My calculations with LDA in FLEUR gave the minimum direct gaps of the 8 crystals of space group I4/mmm shown in the table. For the geometry of each crystal I used structures relaxed earlier with r2SCAN. I did not calculate the mean atomic mass, since it can be worked out from the chemical formula alone.

```
crystal  minimum direct gap (eV)  mean atomic mass (u)
Ca2SiO4                      5.0                  24.6
Sr2SiO4                      4.5                  38.2
Ba2SiO4                      3.2                  52.4
CaO2                         2.9                  24.0
Ba2GeO4                      2.9                  58.8
SrO2                         2.7                  39.9
Bi2SeO2                      1.3                 105.8
BaCu2S2                      0.4                  65.7
```

Crystals with a higher mean atomic mass mostly have a smaller minimum direct gap, though this is a tendency and not a strict rule. I noticed at least one case that does not fit. With 38.2 u, the mean atomic mass of Sr2SiO4 is higher than the 24.0 u of CaO2, but the minimum direct gap of Sr2SiO4 is larger, at 4.5 eV against 2.9 eV.

At the top of the range for minimum direct gap is Ca2SiO4 with 5.0 eV, and at the bottom is BaCu2S2 with 0.4 eV. I split the table into the 3 crystals that contain silicon and the rest. The first group has a mean minimum direct gap of 4.2 eV, the second one of 2.0 eV. For Ca2SiO4 5.0 eV, Sr2SiO4 4.5 eV, Ba2SiO4 3.2 eV, where only one element changes down a group, I found that the minimum direct gap goes down with each step.